Below, the band gaps of 10 crystals that contain scandium are shown. These values were obtained from optB88-vdW calculations in VASP 6.6.1. A separate method, PBEsol, was used earlier to relax the structures. No calculation gives the mean atomic mass. It is read from the formula.

```
crystal              band gap (eV)  mean atomic mass (u)
ScGaO3 (R3c)                   4.0                    33
ScSb5O12 (R-3m)                3.0                    47
ScAl2N3 (I-4m2)                2.5                    23
ScInN2 (I4_1/amd)              1.6                    47
Sc2InN3 (Immm)                 1.2                    41
ScAlGaN3 (I4mm)                0.8                    31
Sc2Ge3Te3Se3 (C2/m)            0.0                    84
ScMnCo (Imma)                  0.0                    53
ScGaTe2H2 (Pmm2)               0.0                    62
ScInTe2H2 (Pmm2)               0.0                    69
```

- Crystals with a larger band gap mostly have a lower mean atomic mass. This is a tendency, not a strict rule.
- One exception is ScSb5O12 compared with ScAlGaN3: ScSb5O12 has the larger band gap of the two (3.0 eV against 0.8 eV), yet its mean atomic mass is higher (47 u against 31 u).
- If only the 3 crystals that contain tellurium are taken, the mean band gap is 0.0 eV. For the others, the mean is 1.9 eV.

The calculations leave open whether all of these crystals can be made. Some are known only on paper.